Results for crystals that contain magnesium, band gaps

With mBJ in VASP 6.6.1, the band gaps were calculated for 13 crystals that contain magnesium. The results are listed in the table. Before these calculations, the structures had been relaxed with PBEsol. The mean atomic mass was not calculated here. It is given by the chemical formula alone.

| crystal | mean atomic mass (u) | band gap (eV) |
|---|---|---|
| CaMgF4 (P4/mmm) | 23.40 | 10.04 |
| MgBe2H6 (C222) | 5.38 | 6.91 |
| CaMg3O4 (Pm-3m) | 22.12 | 5.64 |
| Mg3ZnSiGeO8 (P3m1) | 26.21 | 5.45 |
| MgS (P6_3mc) | 28.18 | 5.09 |
| LuYMgO4 (I4mm) | 50.31 | 4.82 |
| MgIn2O4 (Imma) | 45.42 | 3.32 |
| MgZn3O4 (P3m1) | 35.56 | 2.98 |
| MgCdSe2 (P3m1) | 73.66 | 2.65 |
| Mg2GeSnO6 (Cm) | 33.59 | 1.70 |
| MgZn4CdO6 (P3m1) | 41.19 | 1.63 |
| MgHgSe2 (P3m1) | 95.71 | 1.19 |
| MgSnSeS (R3m) | 63.51 | 0.96 |

Of all entries, the band gap of CaMgF4 is largest (10.04 eV). That of MgSnSeS is smallest (0.96 eV). The mean atomic mass and the band gap tend to move in opposite directions. A higher mean atomic mass is mostly found with a smaller band gap.

Against this tendency, the band gap of LuYMgO4 (4.82 eV) is larger than that of Mg2GeSnO6 (1.70 eV), although LuYMgO4 has a higher mean atomic mass (50.31 u against 33.59 u). A mean band gap of 1.60 eV is obtained for the 3 crystals that contain selenium. The remaining crystals give 4.76 eV.